The following table contains density of states near the Fermi level and degree of spin polarisation near the Fermi level for 10 crystals that contain tin. The values were calculated with FLEUR at the PBE level. The column of mean atomic masses is taken from the formulas and does not stem from the calculations.

| crystal | structure | mean atomic mass (u) | DOS within 0.2 eV of the Fermi level (states/eV per atom) | degree of spin polarisation (%) |
|---|---|---|---|---|
| MnGaNiSn | F-43m | 76 | 0.5 | 9 |
| MnFeSn4 | I422 | 98 | 0.6 | 18 |
| MnNiGeSn | F-43m | 76 | 0.9 | 22 |
| MnRuSn4 | I422 | 105 | 0.5 | 24 |
| MnNi2Sn | Heusler | 73 | 0.7 | 26 |
| Mn3Al3IrSn | P-6m2 | 70 | 0.7 | 33 |
| CoCuAgSn | F-43m | 87 | 0.7 | 42 |
| MnAlNiSn | F-43m | 65 | 0.7 | 57 |
| Sr2RuSnO6 | P4/mmm | 49 | 0.3 | 63 |
| MoSnO4 | Cmmm | 46 | 0.3 | 89 |

Crystals with a higher degree of spin polarisation near the Fermi level tend to have a lower mean atomic mass. Against this trend, the mean atomic mass of MnRuSn4 (105 u) is higher than that of MnGaNiSn (76 u), even though the degree of spin polarisation near the Fermi level of MnRuSn4 (24 %) is higher than that of MnGaNiSn (9 %). The degree of spin polarisation near the Fermi level ranges from 9 % for MnGaNiSn to 89 % for MoSnO4. A mean degree of spin polarisation near the Fermi level of 27 % is found for the 7 crystals that contain manganese, compared with 65 % for the remainder.